## Mean nearest-neighbour distance and density of crystals that contain germanium

Calculated with PET-OMAD-S in UPET, the mean nearest-neighbour distance and density of 11 crystals that contain germanium are summarized in the following table. Mean atomic masses were taken from the formulas and are not results of the calculations.

```
crystal            mean nearest-neighbour distance (Å)  density (g/cm³)  mean atomic mass (u)
Ge7Sn3Pb2 (Cm)                                   2.567              6.2                 106.6
Si5GeSb8 (Pm)                                    2.632              4.5                  84.8
SiGe3 (P-6m2)                                    2.412              4.6                  61.5
K2Na2SiGeAs4 (C2)                                2.718              3.2                  52.5
Si5Ge3PbC3 (P3m1)                                2.073              5.0                  50.1
ZrGeO4 (Pmn2_1)                                  1.943              5.7                  38.0
GeO2 (P6_222)                                    1.737              3.5                  34.9
Ga2SiGeO7 (Cm)                                   1.723              4.8                  32.0
Sc2Ge2O7 (C2/c)                                  1.810              4.2                  31.6
TiGeO4 (P-42_1m)                                 1.903              5.2                  30.7
LiGeBO4 (I-4)                                    1.590              3.7                  22.1
```

K2Na2SiGeAs4 shows the largest mean nearest-neighbour distance in the set, 2.718 Å, and LiGeBO4 the smallest, 1.590 Å. Crystals with a larger mean nearest-neighbour distance tend to have a higher mean atomic mass as well. Exceptions do occur. K2Na2SiGeAs4 has a larger mean nearest-neighbour distance than Ge7Sn3Pb2 (2.718 Å against 2.567 Å), yet its mean atomic mass is lower (52.5 u against 106.6 u).